Below are the volume per atom and maximum atomic spin moment of 6 crystals that contain nickel. All values were calculated with PBEsol in Quantum ESPRESSO.

\begin{tabular}{lrr}
\hline
crystal & volume per atom (Å³) & max. spin moment of an atom (μB) \\
\hline
Ba2NiMoSe6 (Fm-3m) & 23.775 & 0.48 \\
LaNi4Pd (Cmmm) & 14.532 & 0.35 \\
Ni2PdPt (P2/m) & 12.851 & 0.87 \\
CoNiRu2 (P2/m) & 12.324 & 1.79 \\
CoNi5Cu2 (Pm) & 10.584 & 1.74 \\
MgTi2NiO6 (R3) & 10.001 & 1.49 \\
\hline
\end{tabular}

Where the maximum atomic spin moment was larger, the volume per atom was usually smaller. One exception was CoNiRu2: its maximum atomic spin moment was larger than that of MgTi2NiO6 (1.79 μB against 1.49 μB), yet its volume per atom was larger (12.324 Å³ against 10.001 Å³). Of all entries, the maximum atomic spin moment was largest for CoNiRu2 (1.79 μB) and smallest for LaNi4Pd (0.35 μB).